**Density of states near the Fermi level and work function of films with (110) faces**

The density of states near the Fermi level and work function of 9 films with (110) faces were calculated with Quantum ESPRESSO 7.5 at the AM05 level and are collected in the table. Before the calculations, the structures were relaxed using PBE.

```
crystal,crystal structure,film,DOS within 0.2 eV of the Fermi level (states/eV per atom),work function (eV)
NiPtSi(110),I-4m2,9.8 Å,0.459,5.031
CoPtMo2Si2(110),–,"8 Å, Pt at the surface",0.629,4.732
In2B5N7(110),–,"9 Å, In at the surface",0.234,4.031
AlGeAsSe(110),P4/mmm,16.4 Å,0.205,4.103
AlNi(110),–,"12 Å, Al at the surface",0.495,4.785
Al2Ni3Cu(110),–,"12 Å, Cu at the surface",0.551,4.812
Au(110),bcc,4.7 Å,0.349,5.392
AlPt(110),P4/mmm,13.7 Å,0.333,4.837
PdBiSb(110),P-1,9.4 Å,0.513,3.793
```

Of these crystals, CoPtMo2Si2(110) has the highest density of states near the Fermi level, at 0.629 states/eV per atom, whilst AlGeAsSe(110) has the lowest density of states near the Fermi level, at 0.205 states/eV per atom. The work function and the density of states near the Fermi level do not appear to be related here in any clear way.